The table lists the density of states near the Fermi level and maximum atomic spin moment of 17 crystals that contain palladium, calculated with optB88-vdW in SIESTA. All crystal structures had previously been relaxed using PBEsol. These results do not establish that every crystal listed can be synthesised. Some of the crystals are known only from calculations.

| crystal | structure | DOS within 0.2 eV of the Fermi level (states/eV per atom) | max. spin moment of an atom (μB) |
|---|---|---|---|
| MnFeNi3Pd3 | Amm2 | 0.67 | 3.50 |
| MnFeCo3Pd3 | P4mm | 0.98 | 3.20 |
| Al4CoNiPd2 | I4mm | 0.52 | 0.34 |
| CoNiPd2 | Pmm2 | 1.05 | 1.87 |
| CoPd | Pmmm | 0.94 | 1.82 |
| NiPd2Pt | Pmm2 | 1.57 | 0.85 |
| CoPdGe | P4/nmm | 1.00 | 0.43 |
| CoPd | Pmmn | 1.11 | 1.79 |
| MnNiPd2O4 | P2/m | 0.46 | 2.56 |
| MnNiPd2 | Pmm2 | 1.14 | 3.49 |
| CoNiPd | P3m1 | 1.20 | 1.78 |
| CoNiPd2O4 | P2/m | 0.53 | 0.58 |
| Co3Pd | C2/m | 1.00 | 1.70 |
| Fe2Ni4PdPt | Pmm2 | 0.79 | 3.01 |
| Fe6NiPd | P4/mmm | 0.99 | 2.64 |
| CoPd2Pt | P2/m | 1.36 | 1.98 |
| MnFeCo3Pd3 | Amm2 | 0.96 | 3.35 |

No clear trend links the density of states near the Fermi level to the maximum atomic spin moment here.